## Computed minimum optical phonon frequency and density, crystals that contain aluminium

For 11 crystals that contain aluminium, the table gives the minimum optical phonon frequency and density as calculated with MACE-MPA-0 in MACE.

\begin{tabular}{lrr}
\hline
crystal & min. optical phonon at Γ (cm⁻¹) & density (g/cm³) \\
\hline
LaAl2BO6 (R32) & 52.86 & 4.821 \\
Al8Cu2PtRu (C222) & 66.91 & 5.729 \\
Al3Ga3AsP5 (P3m1) & 47.98 & 3.372 \\
VZn4AlO8 (P2/m) & -199.74 & 5.214 \\
SrAl2SnO6 (Imm2) & -111.43 & 5.427 \\
Al2Mo2CN3 (P3m1) & -34.05 & 6.373 \\
AlGa4BN6 (Cm) & -279.92 & 5.303 \\
AlRh2 (I4/mmm) & 107.33 & 9.284 \\
La2ScAl3O9 (Cmmm) & -264.14 & 5.713 \\
TiNbAl6 (C2/m) & 166.41 & 4.051 \\
Al2GaInS6 (P-6m2) & -176.51 & 3.415 \\
\hline
\end{tabular}

Across the table, density and minimum optical phonon frequency vary without a clear pattern between them. TiNbAl6 shows the highest minimum optical phonon frequency in the table, at 166.41 cm⁻¹, while AlGa4BN6 has the lowest, at -279.92 cm⁻¹.

We list imaginary phonon frequencies as negative numbers here. Any negative entry shows that the structure is unstable in this form.